**Calculated formation energies of crystals of space group I-42d**

The table below gives formation energies for 11 crystals of space group I-42d, calculated with LDA using CP2K 2026.2. No calculation went into the mean atomic mass. It is derived from the formula of each crystal.

```
crystal  mean atomic mass (u)  formation energy (eV/atom)
In2SbAs                 106.6                      -0.154
MgCN2                    16.1                      -0.680
MgSiN2                   20.1                      -1.472
CdGeAs2                  83.7                      -0.061
Al2GeSe                  51.4                      -0.366
CdSiAs2                  72.6                      -0.097
In2AsP                   83.9                      -0.214
ZnSiP2                   38.9                      -0.335
Al2AsP                   40.0                      -0.566
ZnCN2                    26.4                      -0.266
Ga2AsP                   61.3                      -0.377
```

As a rule, the formation energy is higher where the mean atomic mass is higher. This is a tendency, not a strict law. Ga2AsP and ZnCN2 go against this tendency. Ga2AsP has the higher mean atomic mass of the two (61.3 u against 26.4 u), yet its formation energy (-0.377 eV/atom) is lower than that of ZnCN2 (-0.266 eV/atom). In2SbAs and CdGeAs2 also go against the tendency. The mean atomic mass of In2SbAs is 106.6 u and that of CdGeAs2 is 83.7 u, while their formation energies are -0.154 eV/atom and -0.061 eV/atom, so the formation energy of In2SbAs is lower. Of the crystals in the table, 3 contain nitrogen. Their formation energy averages -0.806 eV/atom, while the other crystals average -0.271 eV/atom. The formation energy increases steadily as one element moves down its group of the periodic table: Al2AsP -0.566 eV/atom, Ga2AsP -0.377 eV/atom, In2AsP -0.214 eV/atom. Of the crystals listed, CdGeAs2 has the highest formation energy (-0.061 eV/atom) and MgSiN2 the lowest (-1.472 eV/atom).